Calculated values of estimated Vickers hardness, elastic constant C12, elastic constant C13 and formation energy for crystals that contain aluminium

Here we gather the calculated estimated Vickers hardness, elastic constant C12, elastic constant C13 and formation energy of 6 crystals that contain aluminium. Every value was obtained with AM05 using SIESTA.

```
crystal             estimated Vickers hardness (GPa)  C12 (GPa)  C13 (GPa)  formation energy (eV/atom)
AlN (wurtzite)                                 17.98        134     104.69                      -1.495
Al4AsP3 (P-4m2)                                 6.73         32      59.20                      -0.499
AlGaInAs3 (P3m1)                                5.41         38      32.88                      -0.307
AlGaIn2As4 (P-42m)                              5.04         45      45.47                      -0.298
AlGaIn2Sb4 (P-42m)                              3.63         31      27.86                      -0.106
AlSb (wurtzite)                                 4.44         36      25.69                      -0.098
```

On the whole, the formation energy and the elastic constant C13 move in opposite directions: where the formation energy is higher, the elastic constant C13 is mostly lower, with some exceptions. AlGaIn2As4 and AlGaInAs3 run against this tendency. AlGaIn2As4 has the higher formation energy (-0.298 eV/atom against -0.307 eV/atom), while its elastic constant C13 of 45.47 GPa is higher than the 32.88 GPa of AlGaInAs3. It should be kept in mind that such calculations say nothing about whether every one of these crystals can be made. Some of them are known only on paper.